## The formation energy, minimum direct gap and volume per atom of crystals of three elements

For this report I calculated the formation energy, minimum direct gap and volume per atom of 10 crystals of three elements with PBEsol, using VASP 6.6.1, and the results are collected in the table. The mean atomic mass follows from the formula of each crystal and was not obtained from the calculations.

```
crystal               formation energy (eV/atom)  minimum direct gap (eV)  volume per atom (Å³)  mean atomic mass (u)
AlGa2As3 (I-4m2)                         -0.3496                      0.8                22.794                    65
ScAgSe2 (P2_12_12_1)                     -1.0774                      0.6                21.345                    78
TaGaO4 (P2/c)                            -2.5299                      3.6                10.642                    52
LaTaO4 (P2_1/c)                          -3.3397                      3.5                13.434                    64
BaPCl (Cc)                               -1.0545                      0.7                29.479                    68
OsSbSe (P2_1/c)                          -0.2188                      1.3                19.832                   130
Zr3HfO8 (Pm-3m)                          -3.5459                      3.4                10.767                    48
Ta2Sn2O7 (Fd-3m)                         -2.3006                      1.6                13.563                    65
Ba3PdO4 (I4/mmm)                         -2.1700                      2.2                17.555                    73
Cd2PbS3 (Imm2)                           -0.4934                      1.9                27.726                    88
```

- In general I found that a larger volume per atom goes together with a smaller minimum direct gap, but not in every case.
- I noticed at least one case that does not fit. With 27.726 Å³, the volume per atom of Cd2PbS3 is larger than the 21.345 Å³ of ScAgSe2, but the minimum direct gap of Cd2PbS3 is larger, at 1.9 eV against 0.6 eV.
- LaTaO4 and Ta2Sn2O7 have nearly the same volume per atom (13.434 Å³ and 13.563 Å³), but their minimum direct gaps are clearly different, at 3.5 eV and 1.6 eV.
- The 5 crystals that contain oxygen have a mean minimum direct gap of 2.9 eV, while the others have a mean of 1.1 eV.